### Exercise: formation energy and volume per atom for a set of crystals of space group P-3m1 that contain tellurium

The formation energy and volume per atom of 8 crystals of space group P-3m1 that contain tellurium appear in the table that follows. They come from calculations with PBE+D3(BJ), carried out in GPAW 26.7.0. The mean atomic mass is simply worked out from the formula, and so stands apart from the calculated values.

| crystal | formation energy (eV/atom) | volume per atom (Å³) | mean atomic mass (u) |
|---|---|---|---|
| VTeSe | -0.489 | 21.69 | 85.84 |
| Hf2TeSe3 | -1.201 | 25.28 | 120.25 |
| HfTeSe | -0.923 | 26.45 | 128.35 |
| ZrTiTe4 | -0.792 | 26.50 | 108.25 |
| Hf3Ti2Te10 | -0.766 | 26.95 | 127.15 |
| Zn2Sb2Te5 | -0.153 | 27.22 | 112.48 |
| Cd2Sb2Te5 | -0.201 | 29.34 | 122.93 |
| Hg2Sb2Te5 | -0.108 | 29.42 | 142.52 |

No crystal in the table exceeds the volume per atom of Hg2Sb2Te5, which is 29.42 Å³, and none falls below that of VTeSe, which is 21.69 Å³. Crystals with a larger volume per atom tend, on the whole, to have a higher formation energy as well. Compare HfTeSe with VTeSe. The volume per atom of HfTeSe is larger (26.45 Å³ against 21.69 Å³), while its formation energy is lower (-0.923 eV/atom against -0.489 eV/atom). A near match in volume per atom between Hf3Ti2Te10 and Zn2Sb2Te5 (26.95 Å³ against 27.22 Å³) does not carry over to the formation energy, which is -0.766 eV/atom for Hf3Ti2Te10 and -0.153 eV/atom for Zn2Sb2Te5. The 3 crystals that contain selenium have a mean volume per atom of 24.47 Å³, while the others average 27.89 Å³.